# Computed elastic constant C11 and Young's modulus for a set of crystals of space group R3m

The following table gathers calculated values of the elastic constant C11 and Young's modulus for 17 crystals of space group R3m. All of them come from PBEsol calculations carried out in GPAW 26.7.0.

```
crystal     C11 (GPa)  Young's modulus (GPa)
MoSiC2            387                    253
TiTaC             366                    127
AlInO3            305                    230
BaTiO3            268                    156
MgTiNi2Bi2        169                    136
AlInTeC           140                     75
GeS               131                     98
GeSe              121                     87
Al2SbAs           110                     84
GeTe              108                     82
GaAlSb2            99                     76
MnInF3             92                     51
ZnCdTe2            72                     48
MgHgTeSe           69                     37
Na2Li2SeS          49                     36
MnInBr3            47                     32
Na2Li2TeSe         39                     29
```

In this set, no crystal exceeds MoSiC2 in elastic constant C11 (387 GPa), and none falls below Na2Li2TeSe (39 GPa). Crystals with a higher elastic constant C11 mostly show a higher Young's modulus too, even if a few do not follow this pattern. The tendency breaks down for AlInTeC and Al2SbAs: AlInTeC has the higher elastic constant C11 of the two (140 GPa against 110 GPa), yet its Young's modulus (75 GPa) is lower than that of Al2SbAs (84 GPa). Along GeS 131 GPa, GeSe 121 GPa, GeTe 108 GPa, in which one element descends its group of the periodic table, the elastic constant C11 goes down with every step. For the 3 crystals that contain carbon, the elastic constant C11 averages 298 GPa. The other crystals in the table average 120 GPa.